For each of 10 crystals that contain nickel, the mean nearest-neighbour distance and density were calculated using rSCAN as implemented in VASP, and the results are collected in the following table.

```
crystal             mean nearest-neighbour distance (Å)  density (g/cm³)
Ni3PtSi4 (Cmc2_1)                                 2.302              7.9
Co2Ni6Si3Ge (P3m1)                                2.312              8.0
Ni3Pd3Si2Ge (P-6)                                 2.376              9.0
AlNi (CsCl type)                                  2.475              6.1
FeNi (P4/mmm)                                     2.502              8.6
NiIr (P4/mmm)                                     2.576             16.8
NbNi2Rh (P4/mmm)                                  2.610             10.1
In3Ni2Pd (Cmmm)                                   2.657              8.7
ScNi (CsCl type)                                  2.725              5.5
Zr6NiTe2 (P-62m)                                  2.817              7.5
```

For the crystals considered here, knowing the mean nearest-neighbour distance gives little indication of the density. The values of density span the interval between 5.5 g/cm³, for ScNi, and 16.8 g/cm³, for NiIr.